Point defects in crystals that contain chromium and their calculated density of states near the Fermi level and maximum atomic spin moment

For 11 point defects in crystals that contain chromium, the density of states near the Fermi level and maximum atomic spin moment were calculated with LDA, using CP2K. The results are given in the table below. Before these calculations, the structures were relaxed with PBEsol.

| crystal | crystal structure | defect | DOS within 0.4 eV of the Fermi level (states/eV per atom) | max. spin moment of an atom (μB) |
|---|---|---|---|---|
| Cr4InAgSe8 | F-43m | Ag-on-Se antisite (next to 3 Cr and 1 In), cell of 28 atoms | 0.197 | 3.3 |
| Zn3CrAs2Cl2 | Cmm2 | As vacancy, cell of 31 atoms | 0.223 | 4.1 |
| Cr2CuSe4 | spinel | Ga-doped, cell of 28 atoms | 0.290 | 3.1 |
| Cr5P4I4 | P3m1 | Te-doped, cell of 26 atoms | 0.366 | 3.0 |
| Cr2Se3 | R-3 | Cr vacancy (site 3 of 3), cell of 29 atoms | 0.463 | 3.0 |
| CrFeB4 | P-6m2 | B vacancy (site 1 of 2), cell of 23 atoms | 0.522 | 0.7 |
| CrMoN2 | P6_3/mmc | Cr vacancy, cell of 31 atoms | 0.528 | 1.1 |
| CrMo2N3 | P-6m2 | N interstitial, cell of 25 atoms | 0.550 | 0.0 |
| ZrTi3CrN5 | I4mm | 16.7% Sn | 0.685 | 0.0 |
| Ti2CrN3 | P-3m1 | N vacancy (next to 6 Ti), cell of 23 atoms | 0.879 | 0.0 |
| Cr2GeC | P6_3/mmc | O interstitial, cell of 33 atoms | 0.912 | 0.0 |

As a general tendency, the density of states near the Fermi level is lower where the maximum atomic spin moment is larger. One exception concerns the As vacancy in Zn3CrAs2Cl2 and the Ag-on-Se antisite in Cr4InAgSe8. The maximum atomic spin moment is larger for the As vacancy in Zn3CrAs2Cl2 (4.1 μB) than for the Ag-on-Se antisite in Cr4InAgSe8 (3.3 μB), while the density of states near the Fermi level of the As vacancy in Zn3CrAs2Cl2, at 0.223 states/eV per atom, is higher than that of the Ag-on-Se antisite in Cr4InAgSe8, at 0.197 states/eV per atom. The mean density of states near the Fermi level is 0.317 states/eV per atom for the 3 crystals that contain selenium and 0.583 states/eV per atom for the others.